Band gaps of crystals with the zinc-blende structure

Table of band gaps for 17 crystals with the zinc-blende structure. The calculations were done in GPAW with PBEsol. Structures come from an earlier relaxation with r2SCAN. Mean atomic mass comes straight from the formula, not from the calculations.

```
crystal	band gap (eV)	mean atomic mass (u)
BeO	7.399	13
GeC	1.565	42
ZnSe	1.207	72
SiGe	0.552	50
GaBi	0.000	139
AuI	0.000	162
SiC	1.265	20
CdTe	0.595	120
CaSe	3.076	60
CdSe	0.453	96
ZnS	2.027	49
WP	0.000	107
AlSb	1.202	74
InSb	0.000	118
AgI	1.202	117
MgSe	2.406	52
ZnTe	1.185	96
```

Mean atomic mass and band gap tend to move in opposite directions here: where the mean atomic mass is higher, the band gap is mostly smaller. Compare CaSe with SiC: mean atomic mass is 60 u and 20 u, band gap is 3.076 eV and 1.265 eV. So CaSe has the higher mean atomic mass but the larger band gap. Where only one element changes down a group, the band gap goes down every time: ZnS 2.027 eV, ZnSe 1.207 eV, ZnTe 1.185 eV.